The table below covers 9 crystals of space group Fd-3m. Its columns give the minimum direct gaps. None of these values was measured. They come from HSE06@PBE calculations in GPAW. The crystal structures were relaxed beforehand with a different method, PBEsol. No calculation is behind the mean atomic mass. You can read it off the formula.

```
crystal   minimum direct gap (eV)  mean atomic mass (u)
ZrS2                         1.32                 51.78
CsAlSe2                      1.49                 79.46
Zr3N4                        1.95                 47.10
In2Ge2O7                     3.04                 44.26
Ge3N4                        3.37                 39.13
Sn2Sb2O7                     3.38                 53.90
SnO2                         3.51                 50.24
Y2Hf2O7                      4.93                 58.80
Y2Ge2O7                      5.21                 39.55
```

There is no clear link between the minimum direct gap and the mean atomic mass here. The mean minimum direct gap is 4.01 eV for the 5 crystals that contain oxygen. It is 2.03 eV for all the others.